## Calculated volume per atom, band gap and density of crystals that contain chlorine

This table gives volume per atom, band gap and density for 10 crystals that contain chlorine. Calculations done in VASP at the optB86b-vdW level. Not computed: mean atomic mass. It is fixed by the formula.

| crystal | structure | mean atomic mass (u) | volume per atom (Å³) | band gap (eV) | density (g/cm³) |
|---|---|---|---|---|---|
| LiCl | wurtzite | 21.2 | 20.370 | 5.98 | 1.7 |
| LiCl | zinc blende | 21.2 | 20.355 | 6.02 | 1.7 |
| LiCl | CsCl type | 21.2 | 17.140 | 4.58 | 2.1 |
| LiCl | rock salt | 21.2 | 16.521 | 6.50 | 2.1 |
| Na3ClO | Pm-3m | 24.1 | 18.096 | 2.15 | 2.2 |
| TiSnCl6 | Fm-3m | 47.4 | 33.610 | 1.49 | 2.3 |
| CsGaCl3 | cubic perovskite | 61.8 | 27.056 | 0.00 | 3.8 |
| CsTlCl3 | cubic perovskite | 88.7 | 33.115 | 0.00 | 4.4 |
| Cd2AsCl | P3m1 | 83.8 | 29.468 | 0.00 | 4.7 |
| CdBiClO2 | P2_1/m | 77.8 | 19.052 | 2.94 | 6.8 |

Split the table. The 4 crystals that contain lithium have a mean density of 1.9 g/cm³. The remaining ones have 4.0 g/cm³. Most crystals here follow one pattern. The higher the density, the higher the mean atomic mass. A few break it. CdBiClO2 is an exception with respect to CsTlCl3. Its density is higher (6.8 g/cm³ against 4.4 g/cm³), but its mean atomic mass is lower (77.8 u against 88.7 u). Density of CsTlCl3 is lower than that of CdBiClO2. This is despite its heavier atoms. The reason is the volume per atom: 33.115 Å³ for CsTlCl3, 19.052 Å³ for CdBiClO2. Density is mean atomic mass divided by that volume.